For 11 crystals of the NiAs type, we calculated the lattice parameter a and formation energy with SevenNet-l3i5, using SevenNet 0.13.0. The results are collected in the table that follows. The mean atomic mass in the table is not a result of the calculations. It follows directly from the chemical formula.

<table>
<tr><th>crystal</th><th>a (Å)</th><th>formation energy (eV/atom)</th><th>mean atomic mass (u)</th></tr>
<tr><td>PdTe</td><td>4.215</td><td>-0.368</td><td>117.0</td></tr>
<tr><td>NiSe</td><td>3.696</td><td>-0.240</td><td>68.8</td></tr>
<tr><td>PtTe</td><td>4.262</td><td>-0.229</td><td>161.3</td></tr>
<tr><td>NiTe</td><td>4.025</td><td>-0.214</td><td>93.1</td></tr>
<tr><td>LiBi</td><td>4.468</td><td>-0.180</td><td>108.0</td></tr>
<tr><td>CoSe</td><td>3.594</td><td>-0.164</td><td>69.0</td></tr>
<tr><td>CuPt</td><td>2.747</td><td>-0.145</td><td>129.3</td></tr>
<tr><td>NiCu</td><td>2.504</td><td>0.022</td><td>61.1</td></tr>
<tr><td>CuIr</td><td>2.698</td><td>0.126</td><td>127.9</td></tr>
<tr><td>CoCu</td><td>2.502</td><td>0.129</td><td>61.2</td></tr>
<tr><td>SiC</td><td>2.865</td><td>0.608</td><td>20.0</td></tr>
</table>

Of all the crystals in the table, LiBi has the largest lattice parameter a, at 4.468 Å, and CoCu has the smallest, at 2.502 Å. Crystals with a higher formation energy tend to have a smaller lattice parameter a. The tendency does not hold everywhere. Compared with NiSe, LiBi has a higher formation energy (-0.180 eV/atom against -0.240 eV/atom) but a larger lattice parameter a (4.468 Å against 3.696 Å). Consider NiTe 4.025 Å, PdTe 4.215 Å, PtTe 4.262 Å. As one element is replaced by the next heavier member of its group, the lattice parameter a increases each time.